## Band gap and formation energy of crystals of space group Cmc2_1: calculated values

Using GPAW with r2SCAN, I calculated the band gap and formation energy of 8 crystals of space group Cmc2_1, and these are the values.

```
crystal   band gap (eV)  formation energy (eV/atom)
GeSnSe2             0.4                     -0.2700
ZrWMoN3             0.0                     -0.7803
ZrTi3Si4            0.0                     -0.8179
ZrMo2N3             0.0                     -0.8631
RbKTe3              0.8                     -0.8649
RbKSe3              1.0                     -0.9604
RbKS3               1.7                     -0.9871
NaCuO2              1.4                     -1.0421
```

In the series RbKS3 1.7 eV, RbKSe3 1.0 eV, RbKTe3 0.8 eV, where one element moves down a group, the band gap falls at each step. Crystals with a larger band gap mostly have a lower formation energy.

This does not hold for GeSnSe2 and ZrTi3Si4. With 0.4 eV against 0.0 eV, GeSnSe2 has the larger band gap, yet its formation energy is higher: -0.2700 eV/atom against -0.8179 eV/atom. Taking the 3 crystals that contain zirconium separately, I get a mean band gap of 0.0 eV. The other crystals average 1.1 eV.